### Calculated electron affinity and minimum direct gap across films with (101) faces

Below are 12 films with (101) faces. For each one the table gives the electron affinity and minimum direct gap, as calculated with HSE06 in the unnamed code.

| crystal | crystal structure | film | electron affinity (eV) | minimum direct gap (eV) |
|---|---|---|---|---|
| SrB2C2(101) | I4/mcm | 8.9 Å | 2.9 | 1.091 |
| LaZnPO(101) | P4/nmm | 7.3 Å | 1.3 | 1.988 |
| Sr3Al2O6(101) | I4/mmm | 7.4 Å | 1.7 | 4.417 |
| ScVO4(101) | I4_1/a | 8.8 Å | 3.1 | 4.493 |
| TiO2(101) | I4_1/amd | 7.0 Å | 4.2 | 4.927 |
| HfGeO4(101) | I4_1/a | 8.8 Å | 2.2 | 5.089 |
| YVO4(101) | I4_1/a | 4.6 Å | 2.8 | 5.302 |
| LaNbO4(101) | I4_1/a | 9.7 Å | 0.9 | 5.415 |
| GeO2(101) | P4_12_12 | 4.1 Å | 4.0 | 5.558 |
| HfO2(101) | P4_2/nmc | 14.6 Å | 1.8 | 6.047 |
| SiO2(101) | rutile | 9.0 Å | 2.0 | 6.097 |
| BeO(101) | P4_2/mnm | 11.6 Å | 1.2 | 7.187 |

There is no obvious link between minimum direct gap and electron affinity among these crystals. A similar minimum direct gap does not guarantee a similar electron affinity. For Sr3Al2O6(101) the values are 4.417 eV and 1.7 eV, for ScVO4(101) they are 4.493 eV and 3.1 eV.